## Crystals that contain vanadium: calculated density and mean nearest-neighbour distance

The density and mean nearest-neighbour distance reported here for 11 crystals that contain vanadium are calculated values. I obtained them with SevenNet-l3i5, as implemented in SevenNet 0.13.0, and list them in the table. I obtained the mean atomic mass from the chemical formula alone, not from the calculations.

\begin{tabular}{lrrrr}
\hline
crystal & structure & mean atomic mass (u) & density (g/cm³) & mean nearest-neighbour distance (Å) \\
\hline
YVO4 & I4\_1/amd & 33.97 & 4.07 & 1.84 \\
VF3 & R-3c & 26.98 & 3.24 & 1.98 \\
V7WCN5 & Amm2 & 44.46 & 7.39 & 2.01 \\
TaVO4 & P-4m2 & 49.31 & 8.03 & 2.01 \\
Hf2VWO8 & Cmmm & 59.98 & 8.22 & 2.02 \\
TaV2MoCN3 & P3m1 & 54.10 & 9.07 & 2.13 \\
VCoNiSi6 & I4mm & 37.45 & 4.50 & 2.35 \\
LiVGaS4 & Imma & 36.55 & 3.24 & 2.39 \\
V12Al3Sn & Fm-3 & 50.68 & 5.85 & 2.44 \\
Ta2VSi6 & C222 & 64.59 & 7.59 & 2.54 \\
Hf2VRe3 & P6\_3/mmc & 161.09 & 15.58 & 2.72 \\
\hline
\end{tabular}

I find the largest mean nearest-neighbour distance for Hf2VRe3 (2.72 Å) and the smallest mean nearest-neighbour distance for YVO4 (1.84 Å). I observe a general tendency for the mean atomic mass to be higher in crystals whose mean nearest-neighbour distance is larger, with some exceptions.

An exception is LiVGaS4: its mean nearest-neighbour distance of 2.39 Å is larger than that of TaVO4 (2.01 Å), but its mean atomic mass is lower, 36.55 u compared with 49.31 u. I also find the opposite behaviour for VCoNiSi6 and Hf2VWO8, where the larger mean nearest-neighbour distance belongs to VCoNiSi6 (2.35 Å, compared with 2.02 Å for Hf2VWO8) but the mean atomic mass of VCoNiSi6, 37.45 u, is lower than the 59.98 u obtained for Hf2VWO8.